For 10 crystals of four elements, the elastic constant C44 and volume per atom were calculated with PBEsol, using VASP. The values are collected below.

| crystal | structure | C44 (GPa) | volume per atom (Å³) |
|---|---|---|---|
| MgGaInSe4 | R3m | 12.24 | 25.283 |
| HgGeTeS | P4/mmm | 13.25 | 23.706 |
| Mg2HgSeS2 | P3m1 | 13.58 | 24.666 |
| Ag2HgSnSe4 | I-42m | 19.67 | 27.396 |
| Zn2CdSe2S | I-4m2 | 31.49 | 23.063 |
| Ca2NiWO6 | Fm-3m | 63.61 | 11.567 |
| BaLi2Ta2O7 | I4/mmm | 81.96 | 11.997 |
| ScAl2Ga3N6 | P-4m2 | 85.00 | 11.514 |
| Y2ScAlN4 | R3m | 122.38 | 12.013 |
| Hf2TiC2N | P3m1 | 205.71 | 11.245 |

In most cases a crystal whose volume per atom is larger than another's has an elastic constant C44 that is lower. Ag2HgSnSe4 and HgGeTeS go the other way. Although the volume per atom of Ag2HgSnSe4 is larger (27.396 Å³ versus 23.706 Å³), its elastic constant C44 of 19.67 GPa is higher than the 13.25 GPa found for HgGeTeS. A further case is Y2ScAlN4 compared with Ca2NiWO6. Although Y2ScAlN4 has the larger volume per atom of the two, at 12.013 Å³ against 11.567 Å³, it shows the higher elastic constant C44, 122.38 GPa against 63.61 GPa. Averaged over the 3 crystals that contain nitrogen, the elastic constant C44 is 137.70 GPa. Over the rest it is 33.69 GPa. Of the crystals in the table, Hf2TiC2N has the highest elastic constant C44, 205.71 GPa, and MgGaInSe4 the lowest, 12.24 GPa.